Table of calculated formation energy and band gap for crystals of space group R32 that contain boron

Calculations with PBE, carried out in VASP 6.6.1, provided the formation energy and band gap of the 10 crystals of space group R32 that contain boron given in the table. Mean atomic masses were obtained from the chemical formulas rather than from the calculations. With PBE, band gaps are generally underestimated relative to measured values.

```
crystal     formation energy (eV/atom)  mean atomic mass (u)  band gap (eV)
Ca2Si3B                          −0.26                 29.20          0.000
AlB2As3                           0.38                 45.56          0.000
LaNi2BO6                         −1.53                 36.31          0.000
LaCo2BO6                         −1.62                 36.36          0.000
RbHg2BO3F2                       −1.53                 64.83          0.956
AlIn2BO6                         −1.99                 36.34          2.079
RbCd2BO3F2                       −1.96                 45.23          2.197
RbZn2BO3F2                       −2.18                 34.78          3.386
LaSc3B4O12                       −3.06                 25.45          4.190
BaAl2B2O7                        −2.87                 27.08          4.674
```

Where the band gap is larger, the formation energy is mostly lower. One deviation from the trend is found when RbHg2BO3F2 is compared with LaCo2BO6: with a larger band gap (0.956 eV against 0.000 eV), RbHg2BO3F2 nevertheless has a formation energy that is higher (−1.53 eV/atom against −1.62 eV/atom).